## Calculated density, volume per atom and net spin moment per atom of crystals that contain barium

For 18 crystals that contain barium, the density, volume per atom and net spin moment per atom below were calculated with PBEsol using VASP.

```
crystal        structure  density (g/cm³)  volume per atom (Å³)  net moment per atom (μB)
BaMnSbF           P4/nmm            6.018                22.973                     0.907
Ba2Mn3As2O2       I4/mmm            6.609                17.344                     0.766
BaEuAl6Ru4        P6/mmm            6.548                18.079                     0.619
BaMn2SnO6         P4/mmm            6.784                11.307                     0.599
Ba3EuSi8            Cmmm            4.669                23.375                     0.568
BaSrMnWO6           R-3m            7.162                12.978                     0.444
BaSrFeCuO6         F-43m            6.282                11.639                     0.348
Ba2NdSbO6            R-3            6.802                15.543                     0.300
BaCaAlRuO6         F-43m            5.814                11.466                     0.258
Ba2CoSe2Cl2O6       Pnnm            4.838                17.385                     0.231
BaNiWSnO6          F-43m            7.870                12.544                     0.200
Ba2PrSbO6          Fm-3m            6.729                15.628                     0.200
Ba2NbRuO6         P4/mmm            7.178                13.062                     0.101
Ba2VPN4             P4mm            5.821                14.713                     0.087
Ba2PrCu3O7          Pmmm            6.923                13.250                     0.079
BaNi2Sb2O8           R-3            5.734                13.951                     0.000
BaNi2As2O8           R-3            5.348                12.721                     0.000
BaMnPb2           I4/mmm            8.086                31.145                     0.000
```

Ba2Mn3As2O2 and Ba2CoSe2Cl2O6 have nearly the same volume per atom (17.344 Å³ and 17.385 Å³) but clearly different net spin moment per atom (0.766 μB and 0.231 μB). In this table, the net spin moment per atom does not follow the volume per atom in any clear way. The net spin moment per atom averages 0.543 μB among the 5 crystals that contain manganese and 0.230 μB among the others.